**Minimum direct gap, ionisation energy and surface energy relative to the bulk and H2 of selected films that contain silicon**

Here are minimum direct gap, ionisation energy and surface energy relative to the bulk and H2 of 8 films that contain silicon. Every number comes from an LDA calculation in CP2K.

```
crystal        crystal structure              film  minimum direct gap (eV)  ionisation energy (eV)  surface energy against bulk and H2 (J/m²)
Si2Ge3Sn(010)               Imm2  12.0 Å, H-capped                     0.63                     4.0                                        0.1
Si3Sn(100)                  Pmma   8.0 Å, H-capped                     0.71                     4.5                                        0.0
SiGe(110)            zinc blende  11.8 Å, H-capped                     0.94                     4.3                                        0.1
Si3Ge(100)                  Fmm2   9.7 Å, H-capped                     1.07                     4.5                                        0.1
SiGe4(100)                  C2/m   5.7 Å, H-capped                     1.78                     4.8                                        0.2
SiGe2Sn(110)               I-42d   4.2 Å, H-capped                     2.09                     4.8                                        0.1
SiGe5(100)                  Imm2   4.0 Å, H-capped                     2.15                     4.6                                        0.1
SiC(10-10)              wurtzite   5.4 Å, H-capped                     3.58                     5.0                                       −0.3
```

The minimum direct gap of SiC(10-10) is the largest in the set (3.58 eV), and that of Si2Ge3Sn(010) is the smallest (0.63 eV). As a rule, ionisation energy and minimum direct gap go up together here: a higher ionisation energy mostly comes with a larger minimum direct gap. SiGe4(100) and SiGe5(100) do not fit the tendency. The ionisation energy of SiGe4(100) is higher (4.8 eV against 4.6 eV), while its minimum direct gap is smaller (1.78 eV against 2.15 eV).